# Effective electron mass, volume per atom and minimum direct gap in a set of crystals of two elements

The table below lists effective electron mass, volume per atom and minimum direct gap for 7 crystals of two elements, all calculated with r2SCAN+rVV10 in VASP.

```json
[
  {"crystal": "MgTe", "structure": "wurtzite", "electron mass (mₑ)": 0.19, "volume per atom (Å³)": 33.4, "minimum direct gap (eV)": 3.15},
  {"crystal": "BiI3", "structure": "P-31m", "electron mass (mₑ)": 0.39, "volume per atom (Å³)": 43.2, "minimum direct gap (eV)": 2.56},
  {"crystal": "SnI2", "structure": "Pnma", "electron mass (mₑ)": 0.51, "volume per atom (Å³)": 39.9, "minimum direct gap (eV)": 2.18},
  {"crystal": "HgI", "structure": "I4/mmm", "electron mass (mₑ)": 0.20, "volume per atom (Å³)": 35.5, "minimum direct gap (eV)": 2.12},
  {"crystal": "SnO2", "structure": "Pbcn", "electron mass (mₑ)": 0.21, "volume per atom (Å³)": 11.8, "minimum direct gap (eV)": 2.10},
  {"crystal": "As3N5", "structure": "Imm2", "electron mass (mₑ)": 0.25, "volume per atom (Å³)": 11.2, "minimum direct gap (eV)": 2.06},
  {"crystal": "Sn3N4", "structure": "I-43d", "electron mass (mₑ)": 0.10, "volume per atom (Å³)": 14.6, "minimum direct gap (eV)": 0.61}
]
```

For As3N5 the volume per atom is 11.2 Å³, the smallest in the set, whereas BiI3 reaches 43.2 Å³, the largest. Mostly, the crystals with a larger minimum direct gap also show a larger volume per atom. MgTe goes against this: its minimum direct gap is larger than that of SnI2 (3.15 eV against 2.18 eV), yet its volume per atom is smaller, 33.4 Å³ against 39.9 Å³. Similar minimum direct gap doesn't guarantee similar volume per atom. For HgI and SnO2, the minimum direct gap is 2.12 eV and 2.10 eV, while the volume per atom is 35.5 Å³ and 11.8 Å³. Mean volume per atom: 39.5 Å³ for the 3 crystals that contain iodine, 17.8 Å³ for all the others.